## Table of lattice parameter a, formation energy and degree of spin polarisation near the Fermi level for crystals with the zinc-blende structure

The table lists the lattice parameter a, formation energy and degree of spin polarisation near the Fermi level of 7 crystals with the zinc-blende structure, calculated with PBE in VASP.

| crystal | a (Å) | formation energy (eV/atom) | degree of spin polarisation (%) |
|---|---|---|---|
| FeGe | 5.422 | 0.7725 | 71.5 |
| MnSi | 5.418 | 0.7137 | 12.5 |
| MoP | 5.418 | 0.2239 | 37.2 |
| CrP | 5.298 | 0.0502 | 3.4 |
| CrSe | 5.809 | -0.1647 | 100.0 |
| FeS | 4.953 | -0.2919 | 24.5 |
| ErS | 6.221 | -1.7659 | 83.2 |

In the table, CrSe has the highest degree of spin polarisation near the Fermi level, at 100.0 %, and CrP has the lowest degree of spin polarisation near the Fermi level, at 3.4 %. A larger lattice parameter a generally goes with a higher degree of spin polarisation near the Fermi level.

An exception: MnSi, with a larger lattice parameter a than FeS (5.418 Å against 4.953 Å), has a degree of spin polarisation near the Fermi level of 12.5 %, which is lower than the 24.5 % of FeS. With lattice parameter a values of 5.422 Å and 5.418 Å, FeGe and MnSi are nearly alike in this respect, yet their degree of spin polarisation near the Fermi level is 71.5 % and 12.5 %, respectively.